The maximum atomic spin moments of 9 crystals of three elements were computed in VASP at the rev-vdW-DF2 level and are listed here. The geometries used here were relaxed with PBE in an earlier step. The mean atomic mass column is derived from each formula rather than computed.

```
crystal,structure,mean atomic mass (u),max. spin moment of an atom (μB)
MnCuSb,I-4m2,80.08,3.9
Mn2ZnTe4,spinel,97.95,3.7
MnPtP,P-62m,93.66,3.1
Fe2CoNi5,Pmmm,58.01,2.8
MnAlGe,P4/nmm,51.52,1.9
Sr3Ru2O7,I4/mmm,48.08,1.3
SrRuO3,I4/mcm,47.34,1.2
Co4Cu7Si,P-43m,59.05,0.9
MnFeB8,P2/m,19.73,0.5
```

The largest maximum atomic spin moment in the table belongs to MnCuSb, at 3.9 μB, and the smallest to MnFeB8, at 0.5 μB. The maximum atomic spin moment and the mean atomic mass mostly rise together across the table. The tendency fails for MnAlGe and Co4Cu7Si. Although MnAlGe has the larger maximum atomic spin moment, 1.9 μB against 0.9 μB, its mean atomic mass of 51.52 u is lower than the 59.05 u of Co4Cu7Si.